### Crystals of four elements and their band gap and effective hole mass

For 9 crystals of four elements we compute the band gap and effective hole mass with PBE, using GPAW, and collect the results in the table below.

| crystal | band gap (eV) | hole mass (mₑ) |
|---|---|---|
| CaMgRh4O8 (F-43m) | 1.019 | 3.58 |
| Hf2SiGeO8 (I-4m2) | 4.730 | 2.78 |
| Zr2HfMoO8 (Pmm2) | 0.486 | 2.02 |
| MgTi2Hg3Se8 (C2) | 0.609 | 1.14 |
| CsTlPb2F6 (R3) | 3.419 | 0.68 |
| Ga2Tl2Te3Se (Cmmm) | 0.493 | 0.53 |
| GaInAg2S4 (I-4) | 0.606 | 0.31 |
| AlGa2B3P6 (Cm) | 0.614 | 0.29 |
| AlInCdTe4 (I-4) | 1.267 | 0.27 |

In this table the effective hole mass and the band gap show no clear relation. CaMgRh4O8 shows the largest effective hole mass in the table (3.58 mₑ), while AlInCdTe4 shows the smallest (0.27 mₑ). A mean effective hole mass of 2.79 mₑ characterizes the 3 crystals that contain oxygen, compared with 0.54 mₑ for the others.